Computed band gap, mean nearest-neighbour distance and formation energy for crystals that contain lead

Calculations with VASP 6.6.1 at the r2SCAN level yielded the band gap, mean nearest-neighbour distance and formation energy reported below for 10 crystals that contain lead. The mean atomic mass requires no calculation, as it is fixed by the chemical formula.

| crystal | structure | band gap (eV) | mean nearest-neighbour distance (Å) | formation energy (eV/atom) | mean atomic mass (u) |
|---|---|---|---|---|---|
| Si3Ge2Sn2PbC4 | P1 | 0.00 | 2.0625 | 0.6032 | 60 |
| Hg2Pb3Te5 | C2/m | 0.00 | 3.1258 | −0.2876 | 166 |
| Cd2Pb2TeSeS2 | Amm2 | 1.05 | 2.7003 | −0.5427 | 114 |
| BaTi2PbO6 | I4mm | 2.28 | 2.0410 | −2.9994 | 54 |
| CaPbF4 | R-3m | 4.97 | 2.3912 | −3.4375 | 54 |
| Sn3PbSeS3 | Immm | 0.00 | 2.9329 | −0.4617 | 92 |
| Li2HgPb | P6_3/mmc | 0.00 | 2.8947 | −0.2677 | 105 |
| Al2SnPbO6 | R32 | 0.26 | 1.9758 | −2.2294 | 48 |
| CdPb3Te2S2 | Cmm2 | 0.00 | 2.9086 | −0.5094 | 132 |
| PbS | P4_2/mmc | 0.00 | 2.8324 | −0.2307 | 120 |

A higher mean atomic mass is mostly found in crystals whose mean nearest-neighbour distance is also larger. For Sn3PbSeS3 and PbS the tendency does not hold. With 2.9329 Å, the mean nearest-neighbour distance of Sn3PbSeS3 is larger than the 2.8324 Å of PbS, yet its mean atomic mass, 92 u, is lower than 120 u. The mean nearest-neighbour distance is largest for Hg2Pb3Te5 (3.1258 Å) and smallest for Al2SnPbO6 (1.9758 Å).